### A comparison of elastic constant C44, shear modulus, maximum zone-centre phonon frequency without LO shift and elastic constant C11 across crystals of three elements

Listed below are 15 crystals of three elements, each with its elastic constant C44, shear modulus, maximum zone-centre phonon frequency without LO shift and elastic constant C11, all calculated with PET-OMat-S as implemented in UPET 0.3.1.

| crystal | structure | C44 (GPa) | shear modulus (GPa) | max. phonon at Γ, no LO shift (cm⁻¹) | C11 (GPa) |
|---|---|---|---|---|---|
| CsNaAu2 | P4/mmm | 7 | 9 | 142.44 | 25 |
| Ba3Te2Se | P-6m2 | 17 | 16 | 136.47 | 47 |
| TaNbGe | I4/mmm | 27 | 33 | 242.69 | 188 |
| LaOs3Pb2 | P6/mmm | 38 | 38 | 188.44 | 177 |
| Pd4SiGe | P4/mmm | 46 | 41 | 337.72 | 183 |
| ZrAgGe2 | P4/nmm | 57 | 49 | 204.65 | 149 |
| GaFe6Sn | P-6m2 | 51 | 56 | 282.89 | 187 |
| HfCoSi | half-Heusler | 52 | 57 | 256.19 | 229 |
| HfSi3C4 | P3m1 | 13 | 61 | 881.00 | 365 |
| CoNi4Cu5 | P-6m2 | 52 | 71 | 279.02 | 296 |
| Co2NiCu | P3m1 | 61 | 78 | 295.03 | 298 |
| Ta3AlNi8 | R3m | 75 | 85 | 406.79 | 336 |
| AlCoRu | I4mm | 144 | 92 | 331.98 | 253 |
| ZrHf3N4 | R-3m | 166 | 135 | 512.40 | 420 |
| VW2N3 | P-6m2 | 131 | 173 | 551.66 | 595 |

Crystals with a higher elastic constant C11 tend, on the whole, to have a higher maximum zone-centre phonon frequency without LO shift as well. CoNi4Cu5 departs from this trend. Its elastic constant C11 is higher than that of Pd4SiGe (296 GPa against 183 GPa), yet its maximum zone-centre phonon frequency without LO shift is lower (279.02 cm⁻¹ against 337.72 cm⁻¹). Another such case is that of HfCoSi and GaFe6Sn. The elastic constant C11 of HfCoSi, 229 GPa, is higher than that of GaFe6Sn, 187 GPa, whereas the maximum zone-centre phonon frequency without LO shift of HfCoSi (256.19 cm⁻¹) is lower than that of GaFe6Sn (282.89 cm⁻¹). At the extremes of the table are HfSi3C4, whose maximum zone-centre phonon frequency without LO shift of 881.00 cm⁻¹ is the highest maximum zone-centre phonon frequency without LO shift listed, and Ba3Te2Se, whose maximum zone-centre phonon frequency without LO shift of 136.47 cm⁻¹ is the lowest maximum zone-centre phonon frequency without LO shift. Separating out the 3 crystals that contain hafnium gives a mean maximum zone-centre phonon frequency without LO shift of 549.86 cm⁻¹ for this group and 283.31 cm⁻¹ for the others.